### Table of maximum zone-centre phonon frequency without LO shift and minimum direct gap for crystals of space group Cm that contain nitrogen

The values in the following table are the maximum zone-centre phonon frequency without LO shift and minimum direct gap of 8 crystals of space group Cm that contain nitrogen. I obtained them from GFN1-xTB calculations carried out in tblite. The column of mean atomic mass needs no calculation, since the formula fixes it.

```
crystal    max. phonon at Γ, no LO shift (cm⁻¹)  minimum direct gap (eV)  mean atomic mass (u)
B3AsPN                                   918.88                      0.4                  25.4
B3AsN2                                  1123.24                      2.1                  22.6
AlB5As3N3                                871.60                      0.2                  29.0
GaB3P2N2                                 873.26                      0.9                  24.0
AlB3P2N2                                 879.46                      0.8                  18.7
AlB4P2N3                                1167.05                      1.3                  17.4
B2PN                                    1000.29                      2.0                  16.7
AlB3As2N2                                871.76                      0.5                  29.7
```

Where one crystal has a higher maximum zone-centre phonon frequency without LO shift than another, its minimum direct gap is usually larger too. The minimum direct gap of B3AsPN is smaller than that of GaB3P2N2 (0.4 eV against 0.9 eV), even though B3AsPN has the higher maximum zone-centre phonon frequency without LO shift (918.88 cm⁻¹ against 873.26 cm⁻¹).